For 8 crystals that contain aluminium I computed volume per atom and formation energy at the vdW-DF-C09 level in SIESTA. The table gives the values. I did not calculate the mean atomic mass. It is taken from the formula of each crystal.

```
crystal     structure  mean atomic mass (u)  volume per atom (Å³)  formation energy (eV/atom)
Al4NiOs3        Im-3m                    92                 13.26                       -0.40
TiAl2Bi3O9     P4/mmm                    58                 11.32                       -2.32
Ti4Cr2AlSn       R-3m                    55                 15.32                       -0.16
AlGaIn3N5          Cm                    51                 13.78                       -0.56
La3TiAl2O9     P4/mmm                    44                 11.30                       -3.61
AlBSbN           Pmm2                    43                 16.10                       -0.05
LaYScAlO6          R3                    40                 11.67                       -3.74
ZrAlN2          P-3m1                    37                 10.50                       -1.59
```

On the whole, a higher formation energy goes with a larger volume per atom in this table. This does not hold for ZrAlN2 and LaYScAlO6. Although ZrAlN2 has the higher formation energy (-1.59 eV/atom against -3.74 eV/atom), its volume per atom of 10.50 Å³ is smaller than that of LaYScAlO6, 11.67 Å³. I find the highest formation energy for AlBSbN (-0.05 eV/atom) and the lowest for LaYScAlO6 (-3.74 eV/atom).